**Crystals that contain iron: net spin moments per atom**

The following table collects calculated net spin moments per atom for 7 crystals that contain iron. We obtain them with r2SCAN in GPAW. PBE provides the relaxed crystal structures that these calculations start from. The calculations do not produce the mean atomic mass. It follows from the formula.

| crystal | structure | mean atomic mass (u) | net moment per atom (μB) |
|---|---|---|---|
| FeMoB | Fmmm | 54 | 0.00 |
| FePb | P2_13 | 132 | 1.39 |
| FeCo2SnC | P4/mmm | 61 | 0.66 |
| NbFe2 | P6_3/mmc | 68 | 1.40 |
| CrFe2Ni | P4mm | 56 | 1.36 |
| AlGaFe2F10 | C2/m | 28 | 0.57 |
| FeGe2 | P4/mmm | 67 | 0.57 |

The mean atomic mass and the net spin moment per atom tend to rise together: a higher mean atomic mass usually comes with a larger net spin moment per atom. The tendency does not hold for FeGe2 and CrFe2Ni. Although FeGe2 has a higher mean atomic mass (67 u against 56 u), its net spin moment per atom is smaller than that of CrFe2Ni (0.57 μB against 1.36 μB).